Calculated lattice parameter a and elastic constant C33 of crystals of space group I-42m that contain tellurium

For 8 crystals of space group I-42m that contain tellurium, the lattice parameter a and elastic constant C33 given here were calculated with MACE-MPA-0, using MACE.

| crystal | a (Å) | C33 (GPa) |
|---|---|---|
| Ca2AlAgTe4 | 6.81 | 32.7 |
| Mg2ZnHgTe4 | 6.50 | 48.6 |
| ZnAu2SnTe4 | 6.41 | 48.4 |
| GaAgHg2Te4 | 6.57 | 42.9 |
| Al2CuAgTe4 | 6.16 | 62.4 |
| Mg2AlCuTe4 | 6.31 | 59.3 |
| Zn2AlCuTe4 | 6.17 | 61.1 |
| Cu3PTe4 | 5.98 | 66.1 |

A tendency can be seen for the lattice parameter a to be smaller in those crystals whose elastic constant C33 is higher. An exception is Mg2ZnHgTe4 compared with ZnAu2SnTe4: its elastic constant C33 is higher, 48.6 GPa against 48.4 GPa, yet its lattice parameter a, 6.50 Å, is larger than the 6.41 Å of ZnAu2SnTe4. Averaged over the 4 crystals that contain copper, the lattice parameter a is 6.16 Å. For the others it is 6.57 Å. The largest lattice parameter a in the table belongs to Ca2AlAgTe4 (6.81 Å), the smallest to Cu3PTe4 (5.98 Å).